The table lists band gaps for 14 crystals that contain aluminium, calculated with HSE06@PBE in GPAW. Relaxation of the structures had been done earlier, with PBEsol. Unlike the other columns, the mean atomic mass is fixed by the formula alone. Some of these crystals exist only on paper, and calculations of this kind do not show which of them can be made.

| crystal | structure | band gap (eV) | mean atomic mass (u) |
|---|---|---|---|
| Al2GaInSb4 | Pmm2 | 1.09 | 90.7 |
| AlAs | zinc blende | 2.10 | 51.0 |
| Al2GaP3 | Imm2 | 2.28 | 36.1 |
| ZnAl2Se4 | spinel | 2.46 | 62.2 |
| AlBiO3 | P6_3/mmc | 2.49 | 56.8 |
| Ba2Al2HgO6 | R-3m | 2.53 | 56.8 |
| Al3InN4 | Pm | 3.33 | 31.5 |
| YAlGaN3 | P2_1 | 3.73 | 37.9 |
| AlSbO4 | P-42_1m | 4.12 | 35.5 |
| Al2GaBN4 | P3m1 | 4.85 | 23.8 |
| Al3Ga3WO12 | R3 | 4.88 | 35.0 |
| YAl2GaO6 | R3 | 6.11 | 30.9 |
| KAlSiO4 | P31c | 6.32 | 22.6 |
| K2NaAlF6 | Fm-3m | 9.41 | 24.2 |

Sorting by mean atomic mass roughly reverses the order by band gap, with smaller band gaps mostly among crystals of higher mean atomic mass. Not every pair fits. Although the mean atomic mass of Ba2Al2HgO6 is higher than that of Al2GaP3 (56.8 u, 36.1 u), its band gap, 2.53 eV, is larger than the 2.28 eV of Al2GaP3.

Compared with AlAs, ZnAl2Se4 too combines a higher mean atomic mass (62.2 u against 51.0 u) with a larger band gap (2.46 eV against 2.10 eV). Close in mean atomic mass (23.8 u, 24.2 u), Al2GaBN4 and K2NaAlF6 are clearly apart in band gap (4.85 eV, 9.41 eV).